Each row is one of 6 crystals of space group I4/mcm that contain iridium. The columns give lattice parameter c and volume per atom. Every value was calculated with PET-OMat-S, using UPET.

| crystal | c (Å) | volume per atom (Å³) |
|---|---|---|
| Ni2Ir | 5.0755 | 13.5 |
| Co2Ir | 5.0403 | 13.6 |
| CuIr2 | 4.3917 | 13.9 |
| IrRu2 | 5.1599 | 15.2 |
| Ta2Ir | 5.2582 | 17.7 |
| Zr2Ir | 5.7344 | 20.5 |

No crystal here exceeds Zr2Ir in volume per atom, at 20.5 Å³. None falls below Ni2Ir, at 13.5 Å³. The lattice parameter c and the volume per atom tend to rise together. Crystals with a larger lattice parameter c mostly have a larger volume per atom. Ni2Ir goes against this trend. Its lattice parameter c is larger than that of CuIr2, 5.0755 Å against 4.3917 Å. Yet its volume per atom is smaller, 13.5 Å³ against 13.9 Å³.